Sheets that contain iodine: energy above the bulk and minimum direct gap

The table lists the energy above the bulk and minimum direct gap of 12 sheets that contain iodine, calculated with PBE+D3(BJ) in VASP.

| crystal | form | energy above the bulk (J/m²) | minimum direct gap (eV) |
|---|---|---|---|
| PtPI | single layer | 0.71 | 1.576 |
| TiPI | single layer | 0.56 | 0.902 |
| As4P3I3 | single layer | 0.39 | 0.368 |
| LiIO4 | 2 layers | 0.38 | 1.970 |
| ZnAl2P2I2 | 2 layers | 0.34 | 1.459 |
| CuI | 3 layers | 0.34 | 1.738 |
| IO3 | single layer | 0.30 | 1.963 |
| LiAuI4 | single layer | 0.29 | 0.950 |
| MgZnI4 | 2 layers | 0.23 | 2.251 |
| CdIBr | single layer | 0.21 | 2.557 |
| Bi2I5Br | 4 layers | 0.20 | 2.186 |
| Sb2I3Cl3 | single layer | 0.19 | 2.512 |

Of all the entries, CdIBr has the largest minimum direct gap, at 2.557 eV. The smallest minimum direct gap, 0.368 eV, is found for As4P3I3. As a tendency, a higher energy above the bulk goes with a smaller minimum direct gap. For LiIO4 and LiAuI4 the order is different: LiIO4 has the higher energy above the bulk (0.38 J/m² versus 0.29 J/m²), while its minimum direct gap (1.970 eV) is larger than that of LiAuI4 (0.950 eV). PtPI and As4P3I3 also run against the tendency. The energy above the bulk of PtPI is higher (0.71 J/m² versus 0.39 J/m²), but its minimum direct gap is larger than that of As4P3I3 (1.576 eV versus 0.368 eV). The mean minimum direct gap is 1.076 eV over the 4 crystals that contain phosphorus and 2.016 eV over the remainder.